Using SevenNet-0 in SevenNet, we calculated the formation energy and volume per atom of 9 crystals of space group F-43m that contain nickel, and the results are collected in the table below. The mean atomic mass in the table is not a calculated result, but follows directly from each formula.

```
crystal   formation energy (eV/atom)  mean atomic mass (u)  volume per atom (Å³)
TiNiCu2                       −0.209                    58                12.658
HfNi5                         −0.359                    79                12.348
Lu4CdNi                       −0.328                   145                24.102
BeFeNiSi                      −0.478                    38                 9.710
FeCoNi2                       −0.005                    58                10.979
AlNiAgRu                       0.012                    74                14.220
AlNiCu2                       −0.288                    53                11.986
YHfNi4                        −0.415                    84                14.480
NiCu2Ag                        0.196                    73                13.120
```

The formation energy spans the range from −0.478 eV/atom for BeFeNiSi to 0.196 eV/atom for NiCu2Ag. As far as this table goes, the volume per atom and the formation energy seem to be unrelated.